### Calculated values: heat capacity at 300 K, Grüneisen parameter, longitudinal speed of sound and bulk modulus of crystals of three elements

For 8 crystals of three elements, the heat capacity at 300 K, Grüneisen parameter, longitudinal speed of sound and bulk modulus were computed with PBEsol using VASP, and the results are given in the table.

| crystal | structure | isobaric heat capacity at 300 K (J/(K·mol of atoms)) | Grüneisen parameter at 300 K | longitudinal speed of sound (km/s) | bulk modulus (GPa) |
|---|---|---|---|---|---|
| ZrTi3C4 | Pm-3m | 18 | 1.6 | 9.5 | 252 |
| CuAgI2 | P-4m2 | 25 | 1.0 | 3.0 | 41 |
| HfGeO4 | I4_1md | 19 | 1.0 | 6.7 | 218 |
| ZrMoSi | Pnma | 23 | 1.5 | 6.8 | 191 |
| Hf3TaC4 | Pm-3m | 19 | 1.8 | 6.5 | 280 |
| Sc2Al5Rh | I4/mmm | 23 | 1.9 | 7.1 | 110 |
| LaSc3As4 | Pm-3m | 24 | 1.6 | 5.2 | 81 |
| Al4CoOs3 | Im-3m | 23 | 1.9 | 5.8 | 237 |

- The highest longitudinal speed of sound belongs to ZrTi3C4 (9.5 km/s), the lowest to CuAgI2 (3.0 km/s).
- Crystals with a higher heat capacity at 300 K generally have a lower longitudinal speed of sound.
- Against this tendency, the longitudinal speed of sound of Sc2Al5Rh is higher than that of Hf3TaC4, 7.1 km/s as opposed to 6.5 km/s, even though Sc2Al5Rh has the higher heat capacity at 300 K of the two (23 J/(K·mol of atoms) as opposed to 19 J/(K·mol of atoms)).